**Table of density and band gap for crystals of three elements**

Using VASP and PBE+D3, we calculated the density and band gap of 6 crystals of three elements, and the table that follows lists them for each crystal.

```
crystal	density (g/cm³)	band gap (eV)
LiInTe2 (I-42d)	4.8	1.5
ZnCd3S4 (P-43m)	4.7	1.3
Cd3Cl4F2 (I4/mmm)	3.4	2.5
InCuO2 (P6_3/mmc)	6.2	0.3
K2SeBr6 (Fm-3m)	3.6	1.6
BiHS (P4/nmm)	7.9	0.4
```

Of all the crystals here, Cd3Cl4F2 has the largest band gap (2.5 eV), while InCuO2 has the smallest (0.3 eV). Crystals with a larger band gap tend to have a lower density. You can see an exception in LiInTe2 and ZnCd3S4: LiInTe2 has the larger band gap of the two, 1.5 eV compared with 1.3 eV, and still its density (4.8 g/cm³) is higher than that of ZnCd3S4 (4.7 g/cm³).